We calculate the formation energy, density and volume per atom of 8 crystals of two elements with SevenNet-l3i5, using SevenNet, and collect the results in the table below. Note the difference in origin: the calculations give the other values, while the formula gives the mean atomic mass.

```
crystal     structure  formation energy (eV/atom)  mean atomic mass (u)  density (g/cm³)  volume per atom (Å³)
Ni3N           P6_322                      -0.004                  47.5             8.04                 9.821
Ag2O3            Fdd2                       0.068                  52.7             6.57                13.328
NiPd            Fd-3m                       0.071                  82.6            10.20                13.434
LaCo5          P6/mmm                      -0.069                  72.3             8.25                14.547
Al3Cu2          P-3m1                      -0.181                  41.6             4.63                14.922
SiO2           P6_322                      -2.797                  20.0             2.04                16.270
Al2Mo    antifluorite                       0.548                  50.0             4.33                19.181
SiS2           P6_222                      -0.362                  30.7             1.85                27.602
```

As the mean atomic mass rises, the formation energy tends to rise too. LaCo5 does not fit this tendency: its mean atomic mass is higher than that of Al2Mo (72.3 u against 50.0 u), yet its formation energy is lower, -0.069 eV/atom against 0.548 eV/atom.